## Shear modulus, lattice parameter a, Debye temperature and elastic constant C11 across crystals of the CsCl type that contain mercury, calculated values

This memo covers 6 crystals of the CsCl type that contain mercury. For each one the table gives the shear modulus, lattice parameter a, Debye temperature and elastic constant C11, calculated with MACE-MPA-0 in MACE 0.3.16.

```
crystal	shear modulus (GPa)	a (Å)	elastic Debye temperature (K)	C11 (GPa)
LaHg	14.8	3.9203	136	60
SrHg	16.5	4.0325	155	46
CaHg	17.9	3.8034	172	51
LiHg	18.0	3.3312	174	42
YHg	23.6	3.7291	180	83
LuHg	29.9	3.6467	176	97
```

The shear modulus ranges from 14.8 GPa for LaHg to 29.9 GPa for LuHg. In general, a higher Debye temperature goes with a higher shear modulus in this set, with some exceptions. One exception is YHg: its Debye temperature is higher than that of LuHg (180 K against 176 K), yet its shear modulus is lower (23.6 GPa against 29.9 GPa).